The volume per atom and formation energy of 13 crystals of space group Pna2_1 that contain oxygen were calculated with MACE-MPA-0 in MACE 0.3.16 and are tabulated below. Mean atomic masses derive from the formulas, not from the calculations.

```
crystal,volume per atom (Å³),mean atomic mass (u),formation energy (eV/atom)
RbAlO2,16.3,36.1,-2.68
SiO2,15.7,20.0,-2.98
NaGaO2,13.8,31.2,-2.01
SbO2,13.7,51.3,-1.56
Sc2O3,12.6,27.6,-3.63
GaCuO2,12.4,41.3,-1.32
MgZnO2,12.2,30.4,-2.18
ScInO3,12.2,41.6,-2.65
CdTiO3,11.5,41.7,-2.38
AlCuO2,11.4,30.6,-2.02
LiGaO2,11.3,27.2,-2.17
TiZnO3,10.4,32.2,-2.47
Al2O3,9.3,20.4,-3.15
```

Al2O3 has the smallest volume per atom (9.3 Å³), and RbAlO2 the largest (16.3 Å³). The table shows no clear relation between mean atomic mass and volume per atom. The mean atomic mass of SiO2 (20.0 u) is close to that of Al2O3 (20.4 u), while the volume per atom is 15.7 Å³ and 9.3 Å³ respectively.